This table reports calculated band gap, ionisation energy and electron affinity for 9 films that contain selenium. All values come from LDA calculations performed in PySCF. Prior to these calculations, all structures were relaxed with r2SCAN.

```
crystal,crystal structure,film,band gap (eV),ionisation energy (eV),electron affinity (eV)
Cd2TeSe(11-20),P3m1,4.4 Å,2.2,5.94,3.8
CdSe(110),zinc blende,4.4 Å,1.9,5.97,4.1
Cd3SeS2(110),Cmc2_1,6.3 Å,1.8,6.15,4.3
SnPb2Se3(100),I4/mmm,4.3 Å,1.2,5.02,3.8
Ag3PSe4(100),Pmn2_1,7.8 Å,1.2,5.66,4.4
Ge2TeSe(010),Cm,8.1 Å,0.8,5.09,4.2
Pb2SeS(100),P4/nmm,6.4 Å,0.7,4.90,4.2
PtSnSe(001),P2_13,9.5 Å,0.5,5.44,4.9
HgSe(110),zinc blende,13.0 Å,0.3,5.38,5.1
```

In the majority of cases, the crystals of larger electron affinity are those of smaller band gap. An exception is Ag3PSe4(100). Its electron affinity (4.4 eV) is larger than that of Pb2SeS(100) (4.2 eV), yet its band gap, 1.2 eV, is larger than the 0.7 eV of Pb2SeS(100).